# A survey of minimum direct gap and effective electron mass in crystals that contain titanium

Here we compare 12 crystals that contain titanium in terms of their minimum direct gap and effective electron mass. The values were computed with GLLB-SC, using GPAW 26.7.0. These calculations start from structures previously relaxed with PBE. It should be kept in mind that the mean atomic mass follows from the formula alone and is not a computed result.

```
crystal     structure  minimum direct gap (eV)  mean atomic mass (u)  electron mass (mₑ)
ZrTiS4         P4/nbm                      1.1                 44.56               0.760
BaTiH2Se2        Pmm2                      1.2                 57.53               0.726
BaTiH2S2         Pmm2                      1.3                 41.89               0.619
TiHgN2           P3m1                      1.9                 69.12               0.449
TiTl2CdTe4      I-42m                      2.1                134.93               0.354
Ti5SiN8           I-4                      2.5                 27.11               1.272
TiSn3O8          Immm                      3.9                 44.33               0.344
Ba2HfTiO6       Fm-3m                      4.6                 59.70               0.886
CaTi2PbO6        P4mm                      4.6                 43.90               1.155
TiO2             Pbcn                      4.8                 26.62               2.110
TiO2             Pnma                      5.4                 26.62               2.531
Ba3TiO5        I4/mcm                      5.5                 59.98               1.344
```

Crystals with a larger effective electron mass mostly show a larger minimum direct gap too, even if a few do not follow this pattern. One exception is ZrTiS4: its effective electron mass of 0.760 mₑ is larger than that of TiSn3O8 (0.344 mₑ), but its minimum direct gap, 1.1 eV, is smaller than the 3.9 eV of TiSn3O8. A further exception involves BaTiH2Se2 and TiTl2CdTe4: BaTiH2Se2 has the larger effective electron mass (0.726 mₑ against 0.354 mₑ), yet its minimum direct gap is smaller than that of TiTl2CdTe4 (1.2 eV against 2.1 eV). The minimum direct gap is largest for Ba3TiO5 (5.5 eV) and smallest for ZrTiS4 (1.1 eV).